This table collects calculated outward shift of the neighbours and maximum shift of a host atom for 13 molybdenum vacancies. The method throughout is PET-OMAD-S, and the program is UPET.

| crystal | crystal structure | defect | mean outward shift of neighbours (Å) | max. shift of a host atom (Å) |
|---|---|---|---|---|
| TaNbMo2C2 | P3m1 | Mo vacancy (site 2 of 2), cell of 23 atoms | 0.011 | 0.060 |
| W2Mo | CdI2 type | Mo vacancy, cell of 26 atoms | −0.023 | 0.026 |
| W3Mo2N5 | P-6m2 | Mo vacancy, cell of 39 atoms | 0.011 | 0.155 |
| WMo8 | I4/mmm | Mo vacancy (next to 8 Mo), cell of 26 atoms | −0.018 | 0.018 |
| TaMoN2 | Pmm2 | Mo vacancy, cell of 31 atoms | 0.073 | 0.077 |
| MoN | P6_3/mmc | Mo vacancy (site 2 of 2), cell of 31 atoms | 0.006 | 0.089 |
| WMo7N8 | Cm | Mo vacancy (site 5 of 5), cell of 31 atoms | 0.003 | 0.131 |
| V3Mo5 | Im-3m | Mo vacancy (next to 8 Mo), cell of 31 atoms | −0.035 | 0.035 |
| W2MoSi6 | C222 | Mo vacancy, cell of 35 atoms | −0.069 | 0.097 |
| Ta2Mo2AsP3 | Cm | Mo vacancy (site 1 of 2), cell of 23 atoms | −0.043 | 0.153 |
| WMo5 | P4/mmm | Mo vacancy (site 2 of 3), cell of 23 atoms | −0.018 | 0.031 |
| MoC | WC type | Mo vacancy, cell of 35 atoms | 0.090 | 0.102 |
| WMoB4 | P-3m1 | Mo vacancy, cell of 47 atoms | −0.043 | 0.085 |

The outward shift of the neighbours ranges from −0.069 Å for the Mo vacancy in W2MoSi6 to 0.090 Å for the Mo vacancy in MoC. In this table the outward shift of the neighbours and the maximum shift of a host atom show no clear relation to each other. A mean outward shift of the neighbours of 0.023 Å is found for the 4 crystals that contain nitrogen, against −0.016 Å for all other crystals in the table.